# Crystals that contain ruthenium: elastic constant C44, Young's modulus and mean nearest-neighbour distance

The table below lists elastic constant C44, Young's modulus and mean nearest-neighbour distance for 7 crystals that contain ruthenium. All values were calculated at the PBEsol level with VASP 6.6.1.

| crystal | C44 (GPa) | Young's modulus (GPa) | mean nearest-neighbour distance (Å) |
|---|---|---|---|
| Sc4Al3Ru (Im-3m) | 99.0 | 147.8 | 2.86 |
| Al2Ru (antifluorite) | 42.7 | 117.0 | 2.52 |
| Ru3W (Cu3Au type) | 248.6 | 477.4 | 2.70 |
| TaRuAs (half-Heusler) | 83.4 | 190.9 | 2.56 |
| LaRu3B2 (P6/mmm) | 102.7 | 271.8 | 2.33 |
| Al8Pt5Ru3 (Pm-3m) | 114.7 | 134.6 | 2.60 |
| TiRu2Sn (Heusler) | 116.5 | 299.1 | 2.69 |

In general, the elastic constant C44 is higher where the Young's modulus is higher. The relation is a tendency, not a rule. TaRuAs and Al8Pt5Ru3 do not follow this tendency. TaRuAs has the higher Young's modulus (190.9 GPa against 134.6 GPa), but its elastic constant C44 (83.4 GPa) is lower than that of Al8Pt5Ru3 (114.7 GPa). Ru3W has the highest elastic constant C44 in this set (248.6 GPa). The lowest value is that of Al2Ru (42.7 GPa).